### Defect formation energy and outward shift of the neighbours of germanium vacancies

The table below lists the defect formation energy and outward shift of the neighbours of 10 germanium vacancies, all calculated with PET-OMat-S in UPET 0.3.1.

| crystal | crystal structure | defect | defect formation energy (eV) | mean outward shift of neighbours (Å) |
|---|---|---|---|---|
| Ge3C | P3m1 | Ge vacancy (site 2 of 6), cell of 31 atoms | 0.1 | -0.429 |
| GeBiSbTe4 | – | Ge vacancy, sheet, cell of 27 atoms | 1.2 | -0.184 |
| WMoSi3Ge | Amm2 | Ge vacancy, cell of 35 atoms | 1.5 | -0.040 |
| Ge3Sn | Cm | Ge vacancy (site 8 of 9), cell of 23 atoms | 2.1 | -0.240 |
| Si5Ge7 | P3m1 | Ge vacancy (site 4 of 7), cell of 47 atoms | 2.6 | -0.164 |
| Si2Ge3Sn | Cm | Ge vacancy (site 4 of 4), cell of 35 atoms | 3.3 | -0.197 |
| Ti10Si3Ge3 | P-62m | Ge vacancy, cell of 31 atoms | 3.6 | -0.029 |
| Zr3Ti3SiGe2 | P-62m | Ge vacancy, cell of 26 atoms | 3.9 | -0.010 |
| Si3Ge3N8 | R-3m | Ge vacancy (6-fold site), cell of 27 atoms | 6.9 | 0.076 |
| SiGeO4 | Pmmm | Ge vacancy (site 1 of 2), cell of 35 atoms | 10.3 | 0.052 |

The outward shift of the neighbours ranges from -0.429 Å for the Ge vacancy in Ge3C up to 0.076 Å for the Ge vacancy in Si3Ge3N8. The outward shift of the neighbours and the defect formation energy mostly go up together in this table: a larger outward shift of the neighbours usually comes with a higher defect formation energy. The Ge vacancy in WMoSi3Ge goes against this: its outward shift of the neighbours is larger than that of the Ge vacancy in Si2Ge3Sn (-0.040 Å against -0.197 Å), yet its defect formation energy is lower (1.5 eV against 3.3 eV). The 7 crystals that contain silicon have a mean outward shift of the neighbours of -0.045 Å. The others average -0.284 Å.

The defect energies are for neutral defects, with atoms exchanged with the pure elements.